## Crystals of space group Cm: bulk modulus, volume per atom, shear modulus and formation energy

The table below gives bulk modulus, volume per atom, shear modulus and formation energy for 18 crystals of space group Cm, all calculated with PET-OMAD-S+D3(BJ) using UPET 0.3.1.

<table>
<tr><th>crystal</th><th>bulk modulus (GPa)</th><th>volume per atom (Å³)</th><th>shear modulus (GPa)</th><th>formation energy (eV/atom)</th></tr>
<tr><td>K4I2BrCl</td><td>17</td><td>35.1</td><td>8</td><td>−1.89</td></tr>
<tr><td>YSc4InN6</td><td>194</td><td>11.6</td><td>136</td><td>−1.77</td></tr>
<tr><td>Y2ScAlN4</td><td>180</td><td>12.0</td><td>120</td><td>−1.75</td></tr>
<tr><td>Y4ScInN6</td><td>172</td><td>13.2</td><td>113</td><td>−1.67</td></tr>
<tr><td>Sc2Al3GaN6</td><td>228</td><td>9.3</td><td>175</td><td>−1.43</td></tr>
<tr><td>ScAl4GaN6</td><td>189</td><td>11.0</td><td>87</td><td>−1.41</td></tr>
<tr><td>Sc2AlGaInN5</td><td>204</td><td>10.4</td><td>125</td><td>−1.16</td></tr>
<tr><td>Al3GaB2N6</td><td>239</td><td>8.8</td><td>141</td><td>−1.15</td></tr>
<tr><td>ScAlIn2N4</td><td>154</td><td>13.5</td><td>55</td><td>−0.83</td></tr>
<tr><td>AlInBN3</td><td>214</td><td>9.9</td><td>94</td><td>−0.75</td></tr>
<tr><td>In8Se5S3</td><td>35</td><td>26.3</td><td>19</td><td>−0.49</td></tr>
<tr><td>Al4GaP5</td><td>87</td><td>19.9</td><td>43</td><td>−0.48</td></tr>
<tr><td>Al5GaAs2P4</td><td>82</td><td>20.6</td><td>39</td><td>−0.43</td></tr>
<tr><td>Al3Ga2InAs3P3</td><td>75</td><td>21.7</td><td>36</td><td>−0.33</td></tr>
<tr><td>Al5In2As6P</td><td>70</td><td>23.2</td><td>33</td><td>−0.30</td></tr>
<tr><td>BiSb5Te6Se3</td><td>47</td><td>28.3</td><td>21</td><td>−0.20</td></tr>
<tr><td>AlGaIn3As5</td><td>63</td><td>25.1</td><td>28</td><td>−0.19</td></tr>
<tr><td>Si5PbC6</td><td>196</td><td>11.3</td><td>132</td><td>0.11</td></tr>
</table>

On the whole, bulk modulus rises with shear modulus in this table, with some exceptions. YSc4InN6 does not fit the trend. Compared with AlInBN3, its shear modulus is higher (136 GPa against 94 GPa), while its bulk modulus is lower (194 GPa against 214 GPa). I also found Y4ScInN6 and ScAl4GaN6 going against it. With 113 GPa against 87 GPa, Y4ScInN6 has a higher shear modulus than ScAl4GaN6, while its bulk modulus of 172 GPa is lower than that of ScAl4GaN6, which is 189 GPa. Averaged over the 9 crystals that contain nitrogen, the shear modulus is 116 GPa, against 40 GPa for the rest.